### Computed formation energy and volume per atom, crystals that contain arsenic

The table lists the formation energy and volume per atom of 10 crystals that contain arsenic, calculated with LDA in CP2K 2026.2. The mean atomic mass needs no calculation of the crystal. The formula gives it.

```
crystal       structure  mean atomic mass (u)  formation energy (eV/atom)  volume per atom (Å³)
AlGa2InBi3As         Cm                   123                     -0.0389                  29.8
Sb4As3I3           C2/m                   109                      0.0035                  29.3
RbSnAs           P6_3mc                    93                     -0.4007                  31.4
MoAsBr            P-6m2                    84                     -0.0995                  18.7
GaIn4BAs6            Cm                    82                     -0.0547                  24.0
Al3Sb2As           P3m1                    67                     -0.2621                  26.3
MgGeAs2            P3m1                    62                     -0.1090                  24.5
B4Sb3As           P-43m                    60                      0.3085                  16.4
ScBAs2             P3m1                    51                     -0.0887                  17.3
AlGaAsN          P222_1                    46                     -0.5049                  15.7
```

Crystals with a higher mean atomic mass mostly have a larger volume per atom. An exception: MoAsBr has a higher mean atomic mass than Al3Sb2As (84 u against 67 u), and still its volume per atom of 18.7 Å³ is smaller than that of Al3Sb2As, 26.3 Å³. Split the table: 3 crystals contain boron, with a mean volume per atom of 19.2 Å³. The others average 25.1 Å³. The volume per atom ranges from 15.7 Å³ for AlGaAsN to 31.4 Å³ for RbSnAs.